The table lists volume per atom and density for 10 crystals of space group P6/mmm, calculated with BLYP in the unnamed plane-wave code. The mean atomic mass column comes from the formula alone.

| crystal | volume per atom (Å³) | density (g/cm³) | mean atomic mass (u) |
|---|---|---|---|
| Ir | 15.76 | 20.2 | 192 |
| W | 17.15 | 17.8 | 184 |
| Ni | 11.63 | 8.4 | 59 |
| Cu | 12.94 | 8.2 | 64 |
| Nb | 19.24 | 8.0 | 93 |
| Sb | 30.50 | 6.6 | 122 |
| Ba | 67.16 | 3.4 | 137 |
| Si | 16.65 | 2.8 | 28 |
| Cs | 141.21 | 1.6 | 133 |
| K | 76.58 | 0.8 | 39 |

On the whole, the density is lower where the volume per atom is larger. Compared with Ni, Ir has the larger volume per atom (15.76 Å³ against 11.63 Å³), yet its density of 20.2 g/cm³ is higher than the 8.4 g/cm³ of Ni. Despite a larger volume per atom, Ir is denser than Ni. Its atoms weigh 192 u on average, those of Ni 59 u, and this explains the difference. Of all entries, Cs has the largest volume per atom and Ni the smallest volume per atom, at 141.21 Å³ and 11.63 Å³.

As is usual for BLYP, volumes are slightly overestimated and densities slightly underestimated.